Table of Young's modulus, Poisson's ratio and Debye temperature for crystals that contain niobium

Each of the 17 crystals that contain niobium in the table was calculated with PBEsol in the unnamed code, and the columns give the Young's modulus, Poisson's ratio and Debye temperature that came out. A word of caution: whether each of these crystals can be made is not something these calculations show. Some exist only on paper.

```
crystal             Young's modulus (GPa)  Poisson's ratio  elastic Debye temperature (K)
Nb2Mo (P-3m1)                       156.0           0.3770                            324
Nb3Cu2 (I4/mmm)                     168.2           0.3420                            359
NbCuRhRu (P4mm)                     240.0           0.3369                            402
TaNbP2 (P4/mmm)                     219.5           0.3096                            409
TiNbRuMo (F-43m)                    257.4           0.3127                            439
Sc2NbSbO8 (Cm)                      139.5           0.3518                            480
NbAlWC (P-6m2)                      323.2           0.2384                            509
NbCo6Mo (P4/mmm)                    313.8           0.2941                            518
Cs2TaNbO6 (P4/mmm)                  302.9           0.2303                            551
NbMo2N3 (I4/mmm)                    360.8           0.3180                            604
NbAl5 (R-3c)                        207.3           0.1909                            613
ScNbO4 (P2_1)                       240.7           0.2975                            636
Li2NbSbO6 (R-3)                     244.6           0.2247                            664
Ta2NbVN4 (Pmm2)                     595.1           0.2147                            702
TiTaNbN3 (Amm2)                     518.2           0.2286                            704
Mg2NbO3 (P-3m1)                     325.9           0.2292                            765
TiNbN2 (Pmm2)                       464.7           0.2431                            793
```

There is a tendency in the table: a higher Debye temperature mostly comes with a lower Poisson's ratio. An example that breaks the trend is TiNbN2, which has a higher Debye temperature than NbAl5 (793 K and 613 K) but a Poisson's ratio that is higher (0.2431 and 0.1909).